### Crystals of space group R3 that contain tellurium: lattice parameter a and density

The lattice parameter a and density shown for the following 8 crystals of space group R3 that contain tellurium were obtained by calculation, with PET-OMAD-S as the method and UPET as the code.

| crystal | a (Å) | density (g/cm³) |
|---|---|---|
| NaTeH6O6F | 6.0676 | 3.19 |
| Mg6TeSe5 | 7.4052 | 3.39 |
| Al2Te3 | 7.1865 | 4.70 |
| Zr3TeSe3S2 | 6.4425 | 5.18 |
| Zn6TeSe5 | 6.9747 | 5.44 |
| Cd6TeSe5 | 7.5291 | 5.69 |
| Pd4TeSe7 | 8.8460 | 7.67 |
| Hg6TeSe5 | 7.5771 | 8.03 |

Of all entries, NaTeH6O6F shows the smallest lattice parameter a, 6.0676 Å, while Pd4TeSe7 shows the largest, 8.8460 Å. On the whole, the lattice parameter a and the density rise together: a larger lattice parameter a mostly goes with a higher density. The trend does not hold for Mg6TeSe5 and Zr3TeSe3S2. Although Mg6TeSe5 has a larger lattice parameter a (7.4052 Å versus 6.4425 Å), its density is lower, at 3.39 g/cm³ compared with 5.18 g/cm³.